## Table of crystals that contain bismuth: band gaps

Below, the band gaps of 10 crystals that contain bismuth are shown. These values were obtained from RPBE calculations in PySCF 2.15.1. Relaxation of the structures was done beforehand, with PBEsol. The mean atomic mass is not a result of the calculations. It follows from the formula.

```
crystal            band gap (eV)  mean atomic mass (u)
AlBiO3 (R3c)                 2.7                  56.8
BiFeO3 (R3c)                 0.0                  62.6
BiSbSe3 (Pnma)               0.8                 113.5
BiSb (rock salt)             0.0                 165.4
Hf3Ru3BiAsP (P-6)            0.0                 128.2
Ba2TaBiS6 (Fm-3m)            1.1                  85.7
KBiS2 (R-3m)                 1.5                  78.0
Ba2TaBiO6 (Fm-3m)            2.7                  76.1
ScBiO3 (R3c)                 3.1                  60.4
BiSbS3 (Pnma)                1.1                  85.4
```

Averaged over the 4 crystals that contain oxygen, the band gap is 2.1 eV. Averaged over the others, it is 0.8 eV. On the whole, the mean atomic mass is lower in crystals whose band gap is larger. The trend is not without exceptions. Against this tendency, the mean atomic mass of Ba2TaBiS6 (85.7 u) is higher than that of BiFeO3 (62.6 u), although Ba2TaBiS6 has a larger band gap (1.1 eV against 0.0 eV).